**Crystals that contain chromium: mean nearest-neighbour distance and density of states near the Fermi level**

We report here the mean nearest-neighbour distance and density of states near the Fermi level of 10 crystals that contain chromium, each calculated with PBEsol in VASP.

| crystal | structure | mean nearest-neighbour distance (Å) | DOS within 0.2 eV of the Fermi level (states/eV per atom) |
|---|---|---|---|
| CrN | WC type | 2.00 | 0.7 |
| TaCrAlC | P6_3mc | 2.18 | 0.5 |
| VCrSi2 | P2_1 | 2.33 | 0.8 |
| ZrNbCrN3 | Imm2 | 2.12 | 0.5 |
| HfCrSb2 | P-3m1 | 2.74 | 0.6 |
| Ta3CrCN3 | Pm | 2.14 | 0.2 |
| Zn2CrAu | P4/mmm | 2.66 | 0.5 |
| TaCr2WP4 | Amm2 | 2.36 | 0.4 |
| CrP2 | C2/m | 2.29 | 0.2 |
| TaCrP8 | C2 | 2.23 | 0.3 |

Similar mean nearest-neighbour distances do not guarantee similar densities of states near the Fermi level: ZrNbCrN3 and Ta3CrCN3 have mean nearest-neighbour distances of 2.12 Å and 2.14 Å but densities of states near the Fermi level of 0.5 states/eV per atom and 0.2 states/eV per atom. Within this set, the density of states near the Fermi level shows no evident dependence on the mean nearest-neighbour distance. A mean density of states near the Fermi level of 0.3 states/eV per atom is found for the 3 crystals that contain phosphorus, and one of 0.5 states/eV per atom for all others.